**Crystals of two elements: density, volume per atom and maximum zone-centre phonon frequency without LO shift**

Below are calculated density, volume per atom and maximum zone-centre phonon frequency without LO shift for 13 crystals of two elements. Method: rVV10, program: unnamed code.

```
crystal,structure,density (g/cm³),volume per atom (Å³),"max. phonon at Γ, no LO shift (cm⁻¹)"
BN,zinc blende,3.422,6.0,1007.04
HgO,Pnma,10.536,17.1,533.75
As2S3,C2/m,3.661,22.3,322.81
GaS,C2/m,3.772,22.4,350.17
Y2S3,P-3m1,3.821,23.8,301.16
ZrSe2,R-3m,5.244,26.3,245.77
In2Se3,Cmc2_1,5.440,28.5,216.60
Sb2Se3,Pnma,5.529,28.9,205.51
YBr,P-3m1,4.566,30.7,220.46
Sb2Te3,R-3m,6.088,34.2,155.28
BiBr,C2/m,6.753,35.5,140.76
YI,P-3m1,5.029,35.6,195.96
SnI2,R-3m,4.951,41.6,143.54
```

Maximum zone-centre phonon frequency without LO shift and volume per atom tend to move in opposite directions here. The crystals with a higher maximum zone-centre phonon frequency without LO shift mostly show a smaller volume per atom. This does not hold for GaS and As2S3, though: the maximum zone-centre phonon frequency without LO shift of GaS is higher (350.17 cm⁻¹ compared with 322.81 cm⁻¹), yet its volume per atom is larger than that of As2S3 (22.4 Å³ compared with 22.3 Å³). The highest maximum zone-centre phonon frequency without LO shift belongs to BN (1007.04 cm⁻¹), the lowest to BiBr (140.76 cm⁻¹).